Calculations with PBEsol in the unnamed code gave longitudinal speed of sound, transverse speed of sound and minimum optical phonon frequency for 17 crystals of two elements, as tabulated below.

| crystal | longitudinal speed of sound (km/s) | transverse speed of sound (km/s) | min. optical phonon at Γ (cm⁻¹) |
|---|---|---|---|
| LaLu (WC type) | 2.63 | 1.44 | 50 |
| LiIn3 (Cu3Au type) | 2.99 | 1.42 | 64 |
| CuSn4 (Ccce) | 3.33 | 1.52 | 35 |
| LaPt2 (cubic Laves) | 4.16 | 2.19 | 59 |
| AlPd8 (I4/mmm) | 4.95 | 2.24 | 112 |
| ReW3 (P2/m) | 5.23 | 2.79 | 110 |
| TiMo3 (Pm-3n) | 6.01 | 2.79 | 122 |
| V7Pt (Im-3m) | 6.02 | 2.87 | 157 |
| V5Sn (Cmmm) | 6.20 | 3.19 | 126 |
| TiMo6 (C2/m) | 6.38 | 3.30 | 122 |
| NiMo3 (Pm-3n) | 6.45 | 3.37 | 114 |
| VNi2 (Immm) | 6.60 | 3.42 | 191 |
| V5Al (Cmmm) | 6.72 | 3.32 | 146 |
| Mo5B6 (Cmmm) | 8.43 | 4.92 | 117 |
| Sc2O3 (R-3c) | 8.68 | 4.62 | 204 |
| Ti6C5 (C2/m) | 9.64 | 5.97 | 267 |
| CO2 (I-42d) | 9.97 | 6.31 | 345 |

CO2 has the highest minimum optical phonon frequency, 345 cm⁻¹, and CuSn4 the lowest, 35 cm⁻¹. The table shows a tendency for longitudinal speed of sound to be higher where minimum optical phonon frequency is higher. Compare V7Pt and Mo5B6: V7Pt has the higher minimum optical phonon frequency (157 cm⁻¹, 117 cm⁻¹), yet its longitudinal speed of sound of 6.02 km/s is lower than that of Mo5B6, 8.43 km/s. TiMo3 and NiMo3 also break the tendency. TiMo3 has the higher minimum optical phonon frequency of the two, 122 cm⁻¹ against 114 cm⁻¹, but its longitudinal speed of sound of 6.01 km/s is lower than the 6.45 km/s of NiMo3.